## Crystals that contain zirconium: mean nearest-neighbour distance and formation energy

The table below gives the mean nearest-neighbour distance and formation energy of 17 crystals that contain zirconium, calculated with PBE in VASP 6.6.1.

```
crystal	mean nearest-neighbour distance (Å)	formation energy (eV/atom)
Ba3Zr2HfO9 (P-3m1)	2.2786	-3.350
SrLiLaZr3O9 (P3m1)	2.1077	-3.183
ZrHf2SiO8 (P-4m2)	1.9858	-2.984
ZrHfSiSnO8 (Pmm2)	1.8539	-2.723
Zr2HfPb3O9 (P4/mmm)	2.2561	-2.492
ZrTiSn2O6 (P4mm)	2.0082	-2.376
ZrHfAlN3 (P3m1)	2.1587	-1.462
ZrHf5C5N (Cm)	2.3029	-1.162
Zr3HfSe8 (P-4m2)	2.6922	-1.068
ZrCrN2 (P-3m1)	2.1771	-0.840
ZrAlNi (P-62m)	2.5873	-0.659
Zr2TiPdSi4 (Pm)	2.5225	-0.630
Zr2CuPt (P4/mmm)	2.8622	-0.552
ZrPtSb2Cl2 (P2/m)	2.6002	-0.380
ZrAl8 (I4/mmm)	2.8500	-0.117
Zr2CoAg (Amm2)	2.6521	-0.091
ZrMnCrOs (I-4m2)	2.6746	0.064
```

Of the crystals listed, Zr2CuPt has the largest mean nearest-neighbour distance (2.8622 Å) and ZrHfSiSnO8 the smallest mean nearest-neighbour distance (1.8539 Å). Where the formation energy is higher, the mean nearest-neighbour distance is generally larger too. One departure from the tendency involves ZrTiSn2O6 and Ba3Zr2HfO9. Although ZrTiSn2O6 has the higher formation energy of the two, at -2.376 eV/atom against -3.350 eV/atom, its mean nearest-neighbour distance of 2.0082 Å is smaller than the 2.2786 Å of Ba3Zr2HfO9.